Using GPAW and the PBEsol method, we computed the change in volume per atom and gap between filled and empty levels for 11 cadmium-doped crystals that contain oxygen, and the table gathers them in one place.

| crystal | crystal structure | defect | change in volume (%) | gap between filled and empty levels (eV) |
|---|---|---|---|---|
| MgZnSiO4 | I2_12_12_1 | Cd-doped, cell of 28 atoms | 2.6 | 3.09 |
| ZnGeO3 | R-3 | Cd-doped, cell of 40 atoms | 1.9 | 2.19 |
| ZnSnO3 | R-3 | Cd-doped, cell of 40 atoms | 1.7 | 1.43 |
| MgZn3O4 | P3m1 | Cd-doped, cell of 32 atoms | 1.9 | 0.92 |
| Sr3AlO4F | I4/mcm | Cd-doped, cell of 36 atoms | 3.2 | 0.15 |
| CoCO3 | R-3c | Cd-doped, cell of 40 atoms | 3.3 | 0.14 |
| TaBO4 | I4_1/amd | Cd-doped, cell of 36 atoms | 4.4 | 0.03 |
| NaScO2 | R-3m | Cd-doped, +4.5% biaxial strain in the (0001) plane, cell of 28 atoms | 1.6 | 0.00 |
| La2SO2 | P-3m1 | Cd-doped, cell of 30 atoms | -0.7 | 0.00 |
| In2O3 | R-3c | Cd-doped, cell of 30 atoms | 0.6 | 0.00 |
| LaYAl2O6 | R32 | Cd-doped, cell of 40 atoms | 4.1 | 0.00 |

If we separate the 4 crystals that contain zinc from the rest, the mean gap between filled and empty levels comes to 1.91 eV for that group and 0.05 eV for the others. Among these crystals, no consistent link between the gap between filled and empty levels and the change in volume per atom stands out.